Crystals of space group Pmm2 that contain oxygen: band gaps

Calculations with SCAN in GPAW 26.7.0 supply the band gaps of 6 crystals of space group Pmm2 that contain oxygen, and these values make up the table below. The crystal structures used here had previously been relaxed with r2SCAN. The column of mean atomic masses is derived from the formulas and not from the calculations.

```
crystal        band gap (eV)  mean atomic mass (u)
Ta2O5                  2.454                    63
Sc2NbPb4BiO12          1.131                    71
LiTi2AlO6              3.439                    23
BaSrHfTiO6             2.958                    55
ZrHf2GeO8              4.350                    54
LiHf2AlO6              2.808                    49
```

Among these crystals, ZrHf2GeO8 has the largest band gap and Sc2NbPb4BiO12 the smallest. A general tendency may be observed here: the higher the mean atomic mass, the smaller, as a rule, the band gap. Consider, as a counterexample, BaSrHfTiO6 and LiHf2AlO6. The mean atomic mass is 55 u for BaSrHfTiO6 and 49 u for LiHf2AlO6, whereas the band gap is 2.958 eV and 2.808 eV, so the band gap of BaSrHfTiO6 is larger despite its higher mean atomic mass. The crystals BaSrHfTiO6 and ZrHf2GeO8 have nearly the same mean atomic mass (55 u and 54 u) but clearly different band gaps (2.958 eV and 4.350 eV).